## Computed substitution energy and distance to the site's neighbours for a set of calcium-doped crystals

Each row gives the calculated substitution energy and distance to the site's neighbours for one of 11 calcium-doped crystals. The calculations used SevenNet-0, run in SevenNet.

| crystal | crystal structure | defect | substitution energy (eV) | mean distance to neighbours (Å) |
|---|---|---|---|---|
| YNbNi2Sn2 | R3m | Ca-doped, cell of 24 atoms | 0.68 | 3.02 |
| Sr3Ti2O7 | I4/mmm | Ca-doped, cell of 48 atoms | 0.31 | 2.76 |
| LaAlO3 | R-3c | Ca-doped, cell of 40 atoms | 2.89 | 2.72 |
| Li3Bi | Fm-3m | Ca-doped, cell of 32 atoms | 0.12 | 3.20 |
| YMgAg | P-62m | Ca-doped, cell of 27 atoms | 0.06 | 3.30 |
| CdS | zinc blende | Ca-doped, cell of 32 atoms | −2.48 | 2.69 |
| LaLuO3 | P3m1 | Ca-doped, cell of 30 atoms | 2.91 | 2.33 |
| La2PN | R-3m | Ca-doped, cell of 28 atoms | 0.86 | 2.87 |
| Li2BrCl | P4/mmm | Ca-doped, cell of 32 atoms | −1.37 | 2.77 |
| LiC | Immm | Ca-doped, −1% biaxial strain in the (001) plane, cell of 64 atoms | −0.79 | 2.55 |
| Sr2TiSnO6 | I4/m | Ca-doped, cell of 40 atoms | 0.21 | 2.82 |

The highest substitution energy in the table belongs to Ca-doped LaLuO3 (2.91 eV), the lowest to Ca-doped CdS (−2.48 eV). Knowing the distance to the site's neighbours of a crystal in this table says little about its substitution energy. The defects carry no charge. Atoms removed or added are exchanged with the pure elements.